### Band gap and effective electron mass of crystals that contain arsenic

Here we list band gap and effective electron mass for 9 crystals that contain arsenic. The calculations used r2SCAN+D3(BJ) and were run in GPAW. The crystal structures were relaxed with r2SCAN before these calculations.

| crystal | structure | band gap (eV) | electron mass (mₑ) |
|---|---|---|---|
| Ga2In2SbAsP2 | Pm | 0.3 | 0.065 |
| In5As3P2 | Imm2 | 0.4 | 0.030 |
| Al6SbAs3P2 | P3m1 | 0.8 | 0.387 |
| Al2SbAs | P3m1 | 0.9 | 0.170 |
| K4ZnAsP | R3m | 1.2 | 0.280 |
| Al4As3P | Pmm2 | 1.7 | 0.303 |
| ZnAlAsS | R3m | 1.8 | 0.199 |
| CsHgAs3O6 | R3 | 2.0 | 0.998 |
| CsZnAs3O6 | R3 | 3.4 | 0.907 |

As a rule of thumb, a larger effective electron mass comes with a larger band gap in this table. Some crystals do not follow it. Compare Al6SbAs3P2 and ZnAlAsS. Al6SbAs3P2 has the larger effective electron mass, 0.387 mₑ against 0.199 mₑ. But its band gap is smaller, 0.8 eV against 1.8 eV. The effective electron mass is largest for CsHgAs3O6 and smallest for In5As3P2. The values are 0.998 mₑ and 0.030 mₑ.